### Calculated lattice parameter a, longitudinal speed of sound and shear modulus for crystals with the spinel structure

For 9 crystals with the spinel structure, the table gives lattice parameter a, longitudinal speed of sound and shear modulus. Everything in it was computed with MACE-MPA-0 in MACE.

```
crystal	a (Å)	longitudinal speed of sound (km/s)	shear modulus (GPa)
Lu2CdS4	11.14	4.082	21.8
CaY2Se4	12.07	3.637	7.7
Ge2SiN4	8.13	9.287	194.3
Co2CuTe4	10.75	3.885	30.4
Lu2ZnS4	10.83	4.380	29.9
Lu2HgS4	11.19	3.689	20.6
HfZn2O4	8.77	5.238	45.5
Ti2CoO4	8.52	6.923	46.8
Zn2SnO4	8.75	5.915	48.6
```

- Of all the crystals listed, Ge2SiN4 has the highest longitudinal speed of sound and CaY2Se4 the lowest longitudinal speed of sound: 9.287 km/s and 3.637 km/s, respectively.
- Broadly, the crystals with a larger lattice parameter a are the ones with a lower longitudinal speed of sound, though there are exceptions.
- It doesn't hold for Lu2CdS4 and Co2CuTe4. With 11.14 Å against 10.75 Å, Lu2CdS4 has the larger lattice parameter a of the two, yet its longitudinal speed of sound (4.082 km/s) is higher than that of Co2CuTe4 (3.885 km/s).